## Data set on crystals of space group R3 that contain platinum: density, lattice parameter c and volume per atom

For 8 crystals of space group R3 that contain platinum, the density, lattice parameter c and volume per atom were computed with PET-MAD-S 1.6 using UPET, and the results are collected in the following table.

```
crystal     density (g/cm³)  c (Å)  volume per atom (Å³)
Co3PtSi3Ge              9.3   8.06                11.858
Ga4Ni3Pt               10.3   8.18                13.047
Al4NiPt3               11.2   8.38                13.991
Al4Pt3Ir               12.8   8.43                14.377
PtBiSb                 11.9  11.51                24.416
Pt4Bi7Sb               12.8  11.77                25.469
Na7Pt4Sb                5.8  11.92                25.485
Pt4Pb7Sb               12.7  12.00                25.535
```

For all crystals listed, the sequence by lattice parameter c matches the sequence by volume per atom entry for entry. Separating the 4 crystals that contain antimony from the others gives mean lattice parameters c of 11.80 Å and 8.26 Å, respectively.